Calculated bulk modulus and shear modulus are given here for 10 crystals of four elements. The method is SevenNet-0+D3(BJ), and the program is SevenNet 0.13.0. The column of mean atomic mass needs no calculation. The formula fixes it.

| crystal | bulk modulus (GPa) | shear modulus (GPa) | mean atomic mass (u) |
|---|---|---|---|
| Sb4SeS3I4 (Pm) | 21 | 9 | 97 |
| Sc2ZnSe2S2 (Cmm2) | 38 | 12 | 54 |
| Si2GeSnO8 (C2) | 16 | 21 | 31 |
| WMoSe2S2 (P-6m2) | 59 | 22 | 84 |
| GaBP2O8 (P-4) | 42 | 33 | 23 |
| NaLiMn2O4 (Pmm2) | 99 | 38 | 25 |
| AlGaCu2O4 (C2/m) | 170 | 58 | 36 |
| Ba3ZrSn2O9 (P-3m1) | 148 | 86 | 59 |
| SrTaNO2 (P4mm) | 166 | 95 | 63 |
| Sr4ZrTi3O12 (Im-3m) | 172 | 99 | 39 |

Of the crystals in the table, Sr4ZrTi3O12 has the highest shear modulus, at 99 GPa. The lowest shear modulus belongs to Sb4SeS3I4, at 9 GPa. The table shows a tendency. As the shear modulus grows, the bulk modulus mostly grows as well. Compare Si2GeSnO8 with Sb4SeS3I4. The shear modulus of Si2GeSnO8 is higher: 21 GPa against 9 GPa. The bulk modulus of Si2GeSnO8 is lower: 16 GPa against 21 GPa.

Some crystals in this set exist only on paper. Calculations of this kind cannot tell which ones can be made.